# Computed densities of states near the Fermi level for crystals of space group P4_2/mnm

We calculated the densities of states near the Fermi level of 6 crystals of space group P4_2/mnm with LDA, running the calculations in Quantum ESPRESSO 7.5. The table gathers the results. Before these calculations, the crystal structures had been relaxed with a different method, PBEsol. The mean atomic mass is listed for convenience. It is taken from the formula, not from the calculations.

```
crystal	mean atomic mass (u)	DOS within 0.2 eV of the Fermi level (states/eV per atom)
MoO2	43	1.1
CuO	40	1.0
PdF2	48	0.8
TcO2	43	0.6
PtO2	76	0.5
WO2	72	0.2
```

Sort the rows by density of states near the Fermi level and the mean atomic mass mostly drops as you go, so a higher density of states near the Fermi level usually means a lower mean atomic mass. Not every pair follows this rule. MoO2 has a higher density of states near the Fermi level than CuO (1.1 states/eV per atom against 1.0 states/eV per atom), yet its mean atomic mass is higher: 43 u against 40 u. Scanning the density of states near the Fermi level column, you will find the largest value for MoO2, at 1.1 states/eV per atom, and the smallest for WO2, at 0.2 states/eV per atom.